# The formation energy and density of states near the Fermi level of crystals of space group P4/mmm that contain phosphorus

The 12 crystals of space group P4/mmm that contain phosphorus in the table below were calculated with r2SCAN in VASP, and for each we give the formation energy and density of states near the Fermi level.

| crystal | formation energy (eV/atom) | DOS within 0.2 eV of the Fermi level (states/eV per atom) |
|---|---|---|
| GaInP2 | 0.268 | 0.31 |
| GaAu5P | 0.101 | 0.32 |
| In2AsP | −0.110 | 0.56 |
| Mg4PbSb2P2 | −0.307 | 0.58 |
| Mg4PbAs2P2 | −0.341 | 0.63 |
| TiInP2 | −0.453 | 0.53 |
| ScP2S4Cl | −0.523 | 0.26 |
| Li2InPTe | −0.594 | 0.24 |
| CuPbPF | −0.672 | 0.19 |
| ScAlP2 | −0.940 | 0.14 |
| Cs2AgPBr6 | −1.153 | 0.15 |
| YPbPS | −1.239 | 0.04 |

The density of states near the Fermi level ranges from 0.04 states/eV per atom for YPbPS to 0.63 states/eV per atom for Mg4PbAs2P2. The formation energy and the density of states near the Fermi level largely go together in this set: a higher formation energy usually comes with a higher density of states near the Fermi level. One exception is given by GaInP2 and Mg4PbAs2P2: the formation energy is higher for GaInP2 (0.268 eV/atom) than for Mg4PbAs2P2 (−0.341 eV/atom), while the density of states near the Fermi level is lower for GaInP2 (0.31 states/eV per atom) than for Mg4PbAs2P2 (0.63 states/eV per atom).